Here we compare 10 crystals that contain silicon. We calculate their band gaps with HSE06@PBE, using GPAW. All structures here are relaxed beforehand with r2SCAN. The column of mean atomic mass needs no calculation. We read it off the formula.

```
crystal        structure  band gap (eV)  mean atomic mass (u)
Si22SnC               P1          0.974                  31.2
ZrSi5Ge2C4            R3          1.042                  35.4
ZrSi3C4             P3m1          1.593                  27.9
Si3Sn3N8              Pm          2.830                  39.5
Na3SiH7           P4/mbm          3.331                   9.5
ZrSiO4            Pmn2_1          4.577                  30.6
Si3N4              Fd-3m          4.771                  20.0
HfSi5N8              I-4          4.790                  30.8
SrHf2Si6PbO18       P312          5.599                  39.6
Ba3Si6N2O12          P-3          6.353                  34.8
```

- Here the mean atomic mass gives no clear guide to the band gap.
- With a mean atomic mass of 35.4 u for ZrSi5Ge2C4 and 34.8 u for Ba3Si6N2O12, the two are close. Their band gap is not: 1.042 eV and 6.353 eV.
- The mean band gap comes to 1.203 eV for the 3 crystals that contain carbon, against 4.607 eV for the rest.
- Of all entries, Ba3Si6N2O12 shows the largest band gap (6.353 eV), while Si22SnC shows the smallest band gap (0.974 eV).